Using VASP at the PBEsol level, the electron affinity, minimum direct gap and ionisation energy were computed for 10 films that contain chlorine, and the table below reports them. Before these calculations, the crystal structures had been relaxed with a different method, PBE.

| crystal | crystal structure | film | electron affinity (eV) | minimum direct gap (eV) | ionisation energy (eV) |
|---|---|---|---|---|---|
| LaCl3(10-10) | P6_3/m | 13.2 Å | 3.947 | 3.8 | 7.68 |
| LiCl(11-20) | wurtzite | 13.7 Å | 1.819 | 5.8 | 7.57 |
| KClO3(100) | Pnma | 6.9 Å | 0.927 | 5.7 | 6.58 |
| Cs2TeCl6(111) | Fm-3m | 12.5 Å | 3.368 | 2.9 | 6.15 |
| RbNaICl(110) | P4mm | 12.9 Å | 1.935 | 3.9 | 5.75 |
| Pb2ClOF(110) | Cmme | 10.6 Å | 3.049 | 2.7 | 5.69 |
| AgCl(001) | rock salt | 14.0 Å | 4.689 | 2.2 | 5.56 |
| CsCl(110) | rock salt | 22.5 Å | 1.289 | 4.2 | 5.48 |
| CsTlBrCl(110) | P4mm | 6.9 Å | 1.680 | 3.6 | 5.27 |
| Cs2BrCl(10-10) | R-3m | 8.9 Å | 1.899 | 3.3 | 5.07 |

The largest electron affinity in this set belongs to AgCl(001) (4.689 eV), and the smallest electron affinity belongs to KClO3(100) (0.927 eV). The two properties tend to move in opposite directions: where the electron affinity is larger, the minimum direct gap is usually smaller. Not every pair fits the tendency. The electron affinity of LaCl3(10-10) (3.947 eV) is larger than that of Pb2ClOF(110) (3.049 eV), but the minimum direct gap of LaCl3(10-10), 3.8 eV, is larger than the 2.7 eV found for Pb2ClOF(110).